The following table gives densities of states near the Fermi level for 17 crystals that contain antimony, as calculated by VASP at the revTPSS level. Crystal structures were relaxed with PBE before these calculations. Unlike the other columns, mean atomic mass does not come from the calculations but from the formula.

| crystal | structure | mean atomic mass (u) | DOS within 0.2 eV of the Fermi level (states/eV per atom) |
|---|---|---|---|
| HgSbSe2 | P3m1 | 120.1 | 0.627 |
| PdPtPbSb | P3m1 | 157.6 | 0.477 |
| GaBSb2 | R3m | 81.0 | 0.063 |
| HgSiSb2 | R3m | 118.0 | 0.350 |
| Cu3SbSe4 | R3m | 78.5 | 0.590 |
| Ga3Au3Sb2 | Pmm2 | 130.4 | 0.389 |
| TaSbSe5 | I4mm | 99.7 | 0.449 |
| LaRu2SbO6 | R3 | 55.9 | 0.640 |
| ZnSiSb2 | R3m | 84.2 | 0.218 |
| PtSb | NiAs type | 158.4 | 0.476 |
| CdPdPtSb | P3m1 | 133.9 | 0.447 |
| AlGaSbN | Pm | 58.1 | 0.231 |
| PdPtBiSb | P3m1 | 158.1 | 0.554 |
| BaAu4Sb2 | R-3m | 167.0 | 0.253 |
| GaInSbN | R3m | 80.1 | 0.214 |
| BiSbO4 | P-4m2 | 65.8 | 0.245 |
| AlIn2AuSb4 | P-4m2 | 117.6 | 0.435 |

Mean atomic mass and density of states near the Fermi level show no clear relation in this table. The 4 crystals that contain gallium have a mean density of states near the Fermi level of 0.224 states/eV per atom. For the others, the mean is 0.443 states/eV per atom. Density of states near the Fermi level: maximum 0.640 states/eV per atom for LaRu2SbO6, minimum 0.063 states/eV per atom for GaBSb2.

Whether each crystal can be synthesised is not determined by calculations of this kind, and some of them are hypothetical.